**Table of net spin moment per atom and degree of spin polarisation near the Fermi level for crystals that contain cobalt**

We calculated the net spin moment per atom and degree of spin polarisation near the Fermi level of 8 crystals that contain cobalt with vdW-DF-C09 in SIESTA. The table reports the results. Before these calculations, the structures were relaxed with PBEsol. No calculation enters the mean atomic mass. It is derived from the formula of each crystal.

| crystal | net moment per atom (μB) | degree of spin polarisation (%) | mean atomic mass (u) |
|---|---|---|---|
| CoCu (CsCl type) | 0.7 | 73.1 | 61.24 |
| Co4Ni3 (I4/mmm) | 1.2 | 71.5 | 58.83 |
| La2TiCoO6 (Fm-3m) | 0.1 | 99.0 | 48.06 |
| Co3Au (Cu3Au type) | 1.3 | 75.7 | 93.44 |
| Co2Rh (I4/mcm) | 1.3 | 33.9 | 73.59 |
| YCo5 (P6/mmm) | 1.1 | 69.3 | 63.93 |
| Co2Cu (I4/mcm) | 1.1 | 70.5 | 60.47 |
| ScCo2 (cubic Laves) | 0.1 | 24.9 | 54.27 |

Where the mean atomic mass is higher, the net spin moment per atom is usually larger too. One exception is CoCu. Its mean atomic mass of 61.24 u exceeds the 58.83 u of Co4Ni3, but its net spin moment per atom (0.7 μB) is smaller than that of Co4Ni3 (1.2 μB).